## Calculated lattice parameter b and maximum atomic spin moment of crystals of space group C2

Calculations with PBE in GPAW provided the lattice parameter b and maximum atomic spin moment for the 8 crystals of space group C2 in the following table.

<table>
<tr><th>crystal</th><th>b (Å)</th><th>max. spin moment of an atom (μB)</th></tr>
<tr><td>K2FeCoSe4</td><td>11.7624</td><td>2.8</td></tr>
<tr><td>CsCrP2Se7</td><td>10.2894</td><td>2.7</td></tr>
<tr><td>CoCu2SnTe4</td><td>12.1587</td><td>1.8</td></tr>
<tr><td>MnZnSb2O7</td><td>9.6346</td><td>4.3</td></tr>
<tr><td>NaFeP2S7</td><td>9.5603</td><td>0.9</td></tr>
<tr><td>CoCu2SnSe4</td><td>11.4116</td><td>2.0</td></tr>
<tr><td>CsCrP2Te7</td><td>11.1441</td><td>2.7</td></tr>
<tr><td>NaCrP2S7</td><td>9.7629</td><td>2.6</td></tr>
</table>

Between maximum atomic spin moment and lattice parameter b, the table shows no evident trend. Among these crystals, the largest maximum atomic spin moment belongs to MnZnSb2O7, at 4.3 μB, and the smallest to NaFeP2S7, at 0.9 μB.